Crystals of four elements and their computed formation energy, volume per atom and band gap

I calculated the formation energy, volume per atom and band gap of 10 crystals of four elements with AM05, using SIESTA 5.4.2, and put the results in the table below. The average atomic mass is fixed by the formula, so it doesn't depend on the calculations.

| crystal | structure | formation energy (eV/atom) | volume per atom (Å³) | band gap (eV) | mean atomic mass (u) |
|---|---|---|---|---|---|
| CsRbCd2Br6 | Fm-3m | −1.354 | 34.2 | 0.5 | 92.3 |
| TaNbCS | Imm2 | −0.749 | 13.1 | 0.0 | 79.5 |
| Al3GaTe2Se2 | C2 | −0.207 | 25.0 | 0.0 | 70.5 |
| Li4Tl2SeC | R-3m | 0.077 | 19.0 | 0.0 | 65.9 |
| LiLaCdP2 | Pmmm | −0.789 | 19.3 | 0.0 | 64.0 |
| Ti3TaZn2Si2 | Fmm2 | −0.422 | 14.5 | 0.0 | 63.9 |
| Li2TlCuO2 | I4mm | −1.158 | 12.6 | 0.3 | 52.3 |
| Li2NbBiS6 | R-3 | −0.559 | 21.4 | 0.0 | 50.8 |
| Li2BiAsO6 | R3 | −1.295 | 11.4 | 1.3 | 39.4 |
| LaMg2NbO6 | C2/m | −2.773 | 13.6 | 2.9 | 37.6 |

Li4Tl2SeC has the highest formation energy in the table at 0.077 eV/atom, and LaMg2NbO6 has the lowest formation energy at −2.773 eV/atom. I see a tendency for a larger band gap to come with a lower formation energy, with a few entries that don't follow it. I'd point to Li2BiAsO6 and CsRbCd2Br6 as one exception. The band gap is 1.3 eV for Li2BiAsO6 and 0.5 eV for CsRbCd2Br6, while the formation energy is −1.295 eV/atom for Li2BiAsO6 and −1.354 eV/atom for CsRbCd2Br6, so the formation energy of Li2BiAsO6 is higher despite its larger band gap. The mean formation energy is −1.742 eV/atom among the 3 crystals that contain oxygen, against −0.572 eV/atom among those that don't.